**Calculated defect formation energy and maximum gap near the Fermi level of point defects in crystals that contain germanium**

This table contains 9 point defects in crystals that contain germanium together with their defect formation energy and maximum gap near the Fermi level, each calculated with PBEsol as implemented in Quantum ESPRESSO.

```
crystal    crystal structure                                                     defect  defect formation energy (eV)  max. gap near the Fermi level (eV)
Zr2SiGeO8                I-4          Ge-on-Zr antisite (site 2 of 2), cell of 24 atoms                           8.3                                1.74
HfTi2GeO8               C222  O vacancy (next to 1 Ge, 1 Hf and 1 Ti), cell of 35 atoms                           4.4                                1.45
Si5GeN8                   Pm                  N vacancy (site 1 of 8), cell of 27 atoms                           4.5                                1.38
MgGeN2                  P3m1        N vacancy (next to 1 Ge and 3 Mg), cell of 35 atoms                           1.6                                0.75
Ge2SiN4                   Cc                          Ge interstitial, cell of 29 atoms                           7.7                                0.62
GeSb2Te3S                  –          Sb vacancy (site 2 of 2), sheet, cell of 27 atoms                           1.8                                0.49
Si2Ge                   P3m1                          Li interstitial, cell of 25 atoms                           0.2                                0.48
Si7Ge3                   R3m          Ge-on-Si antisite (site 2 of 7), cell of 40 atoms                           0.0                                0.28
Si5Ge                  I-4m2                          Cu interstitial, cell of 31 atoms                           1.3                                0.21
```

Of the crystals in the table, the Ge-on-Zr antisite in Zr2SiGeO8 has the highest defect formation energy (8.3 eV) and the Ge-on-Si antisite in Si7Ge3 the lowest defect formation energy (0.0 eV). Crystals with a larger maximum gap near the Fermi level tend to have a higher defect formation energy, although not without exception. The O vacancy in HfTi2GeO8 and the Ge interstitial in Ge2SiN4 do not follow this trend. The O vacancy in HfTi2GeO8 has the larger maximum gap near the Fermi level (1.45 eV against 0.62 eV), but its defect formation energy is lower (4.4 eV against 7.7 eV). The pure elements serve as the reference for exchanged atoms, and all defects are neutral.